Calculations with HSE06 in the unnamed code supplied the maximum atomic spin moments shown here for 8 crystals that contain vanadium. Prior to these calculations, r2SCAN+rVV10 was used to relax the structures. Unlike the other columns, the mean atomic mass comes directly from the formula, not from calculation.

```
crystal           max. spin moment of an atom (μB)  mean atomic mass (u)
VS2 (P6_3/mmc)                                 1.1                 38.35
VSe2 (P6_3/mmc)                                1.3                 69.63
V2TeSe2S (P3m1)                                1.8                 69.91
VSnSe4 (C2/m)                                  1.8                 80.92
VMnSn2Se8 (P-1)                                3.8                 81.26
VTe2 (P6_3/mmc)                                1.5                102.05
VTe2 (CdI2 type)                               1.9                102.05
VTe2 (Pa-3)                                    2.7                102.05
```

As a rule, though not always, the entries with a larger maximum atomic spin moment also show a higher mean atomic mass. VMnSn2Se8 and VTe2 (P6_3/mmc) run against this tendency: VMnSn2Se8 has the larger maximum atomic spin moment of the two (3.8 μB against 1.5 μB), yet its mean atomic mass is lower (81.26 u against 102.05 u). Values of maximum atomic spin moment range from 1.1 μB for VS2 up to 3.8 μB for VMnSn2Se8. Along the series VS2 1.1 μB, VSe2 1.3 μB, VTe2 (P6_3/mmc) 1.5 μB, only one element changes, moving down its group, and the maximum atomic spin moment rises at each step.